Table of work function and surface energy for films that contain rhodium

For 9 films that contain rhodium, we worked out the work function and surface energy. The method was PBEsol, and the program was SIESTA 5.4.2. The table shows the values.

```
crystal        crystal structure    film  work function (eV)  surface energy (J/m²)
K2RhF6(10-10)              P-3m1   9.9 Å                5.20                    0.3
Al2NiRh(110)              P4/mmm   8.4 Å                4.71                    2.0
Al3Ni2Rh(001)               C2/m   6.2 Å                4.74                    1.9
InRh(110)              CsCl type   9.0 Å                4.54                    1.4
RhRu5(100)                  C2/m  19.6 Å                5.06                    3.1
La2CdRh2(100)             P4/mbm  11.4 Å                2.12                    1.3
Al3Rh(11-20)               P-6m2   4.4 Å                4.07                    1.7
RhPb(110)              CsCl type  11.7 Å                4.06                    0.6
CoRh(11-20)                 R-3m   7.8 Å                4.16                    2.9
```

For these crystals, the surface energy does not follow the work function in any clear way. The largest work function belongs to K2RhF6(10-10), with 5.20 eV. The smallest work function belongs to La2CdRh2(100), with 2.12 eV.